Here I report calculated electron affinity and band gap for 10 films with (11-20) faces. All values come from PBE calculations carried out in ABINIT.

```
crystal	crystal structure	film	electron affinity (eV)	band gap (eV)
Si5Sn(11-20)	P3m1	6.0 Å, H-capped	3.374	1.5
SnPb4S5(11-20)	R-3m	4.2 Å	3.122	1.6
GaAlP2(11-20)	R3m	7.8 Å	4.223	1.4
Al2O3(11-20)	R-3	7.3 Å	3.708	3.6
Zn2Cd2HgS5(11-20)	R3m	4.1 Å	4.001	2.0
Al2Ga3P5(11-20)	R3m	5.8 Å	5.015	0.5
Al5As2P3(11-20)	R3m	7.9 Å	4.287	1.3
CaHCl(11-20)	P6_3/mmc	5.8 Å	1.737	2.8
In2AsP(11-20)	P3m1	6.4 Å	4.164	1.2
ZnCdHgSe3(11-20)	P3m1	4.3 Å	3.987	1.7
```

Across the table, the band gap and the electron affinity broadly move in opposite directions. Compare Zn2Cd2HgS5(11-20) and Si5Sn(11-20). The band gap of Zn2Cd2HgS5(11-20) is larger (2.0 eV against 1.5 eV), but its electron affinity is larger (4.001 eV against 3.374 eV), contrary to the tendency. Al2O3(11-20) and SnPb4S5(11-20) form a further counterexample. Here Al2O3(11-20) has the larger band gap, 3.6 eV compared with 1.6 eV for SnPb4S5(11-20), whereas its electron affinity, 3.708 eV, is larger than the 3.122 eV found for SnPb4S5(11-20). Al2O3(11-20) shows the largest band gap in the table, 3.6 eV, while Al2Ga3P5(11-20) shows the smallest, 0.5 eV.